Comparing defect formation energy and outward shift of the neighbours among copper vacancies

Here we look at 9 copper vacancies. Their defect formation energy and outward shift of the neighbours, as listed below, are results of calculations with MACE-MPA-0, performed in MACE 0.3.16.

| crystal | crystal structure | defect | defect formation energy (eV) | mean outward shift of neighbours (Å) |
|---|---|---|---|---|
| AlCu3 | Pmmm | Cu vacancy (next to 4 Al and 8 Cu), cell of 31 atoms | 0.73 | -0.03 |
| Cu6AsP | P4/mmm | Cu vacancy (next to 8 Cu and 4 P), cell of 31 atoms | 0.10 | -0.06 |
| Al3CuPt | P3m1 | Cu vacancy, cell of 29 atoms | 0.80 | -0.03 |
| MgCuSb | I-4m2 | Cu vacancy, −1.5% biaxial strain in the (001) plane, cell of 23 atoms | 0.04 | -0.12 |
| In2CuO4 | spinel | Cu vacancy, cell of 27 atoms | 2.50 | 0.17 |
| LaCuO2 | R-3m | Cu vacancy, cell of 31 atoms | 0.67 | 0.22 |
| Al3Cu2 | P-3m1 | Cu vacancy, cell of 29 atoms | 0.68 | -0.06 |
| Cu2O | Pn-3m | Cu vacancy, cell of 47 atoms | -0.65 | -0.10 |
| Ga2Cu2SeS3 | C2 | Cu vacancy, cell of 31 atoms | 0.44 | -0.06 |

Of the crystals in the table, the Cu vacancy in In2CuO4 has the highest defect formation energy, 2.50 eV, and the Cu vacancy in Cu2O has the lowest, -0.65 eV. Broadly speaking, the defect formation energy increases with the outward shift of the neighbours in this set, so that a larger outward shift of the neighbours generally means a higher defect formation energy. The trend does not hold for the Cu vacancy in LaCuO2 and the Cu vacancy in Al3CuPt. Although the outward shift of the neighbours of the Cu vacancy in LaCuO2 is larger (0.22 Å compared with -0.03 Å), its defect formation energy of 0.67 eV is lower than the 0.80 eV of the Cu vacancy in Al3CuPt.